The lattice parameter c and mean nearest-neighbour distance in this table rest on calculations with MACE-MPA-0 in MACE and cover 8 crystals of the NiAs type that contain silicon.

| crystal | c (Å) | mean nearest-neighbour distance (Å) |
|---|---|---|
| CaSi | 8.99 | 3.05 |
| ThSi | 7.68 | 3.05 |
| SiSn | 7.01 | 2.85 |
| SiGe | 6.09 | 2.64 |
| NiSi | 4.86 | 2.35 |
| FeSi | 6.78 | 2.32 |
| CoSi | 5.08 | 2.30 |
| SiC | 4.91 | 2.09 |

As a rule, the mean nearest-neighbour distance is larger where the lattice parameter c is larger, with some exceptions. CoSi runs against this trend. Its lattice parameter c is larger than that of NiSi (5.08 Å against 4.86 Å), yet its mean nearest-neighbour distance is smaller (2.30 Å against 2.35 Å).